# Computed formation energy and volume per atom across crystals of space group R-3c

Using VASP with MS1, the formation energy and volume per atom were calculated for 6 crystals of space group R-3c, and the table below gives the values. The mean atomic mass in the table is not a result of the calculations but follows from the formula.

```
crystal  formation energy (eV/atom)  mean atomic mass (u)  volume per atom (Å³)
LaAlSe3                      −1.403                  80.6                24.049
Al5Mo                        −0.242                  38.5                15.341
LaAlO3                       −3.477                  42.8                10.965
TiAl5                        −0.222                  30.5                16.263
Al5W                         −0.155                  53.1                15.262
NbAl5                        −0.265                  38.0                16.271
```

Comparing volume per atom with formation energy across the table reveals no clear pattern.